The table lists 8 point defects in crystals that contain oxygen with their maximum atomic spin moment and maximum gap near the Fermi level, calculated with PBE+U in SIESTA 5.4.2. Relaxation of the structures had been done with PBEsol in advance.

| crystal | crystal structure | defect | max. spin moment of an atom (μB) | max. gap near the Fermi level (eV) |
|---|---|---|---|---|
| NiO | R-3m | Fe-doped, cell of 28 atoms | 3.52 | 2.5 |
| LaScO3 | Pnma | 25% Ti | 0.82 | 2.1 |
| SrCrO4 | P2_1/c | Y-doped, cell of 24 atoms | 0.79 | 2.1 |
| MgTi2P2O10 | P2_1/c | Ti interstitial, cell of 31 atoms | 0.71 | 1.2 |
| HfTiO4 | P2_12_12 | Ti vacancy, cell of 23 atoms | 0.67 | 2.5 |
| TiO2 | Fd-3m | Cl-doped, cell of 24 atoms | 0.50 | 3.2 |
| CuPb2H4Cl2O4 | P4mm | Cl vacancy (4-fold site), cell of 25 atoms | 0.41 | 1.0 |
| Li4GeO4 | Cmcm | Sb-doped, cell of 36 atoms | 0.26 | 2.2 |

Maximum gap near the Fermi level: maximum for Cl-doped TiO2 (3.2 eV), minimum for the Cl vacancy in CuPb2H4Cl2O4 (1.0 eV). Sorting by the maximum atomic spin moment gives no clear ordering of the maximum gap near the Fermi level.